**Densities of states near the Fermi level across a set of crystals that contain tantalum**

The values in this table were calculated, not taken from elsewhere: densities of states near the Fermi level for 7 crystals that contain tantalum, from PBEsol runs in VASP. The mean atomic mass was derived from the formula rather than from the runs.

```
crystal,structure,DOS within 0.2 eV of the Fermi level (states/eV per atom),mean atomic mass (u)
TaNbN2,C2/m,0.19,75.47
Ta2NbPO2,Pm,0.39,86.30
TaNb2C3,P-6m2,0.81,67.13
TaSi3C4,Pm,0.23,39.16
TaAlGa2,I-4m2,0.16,86.84
TaWB2,R-3m,0.33,96.60
Ta3Nb3Ga4,Amm2,0.37,110.05
```

In this table the density of states near the Fermi level and the mean atomic mass showed no clear relation.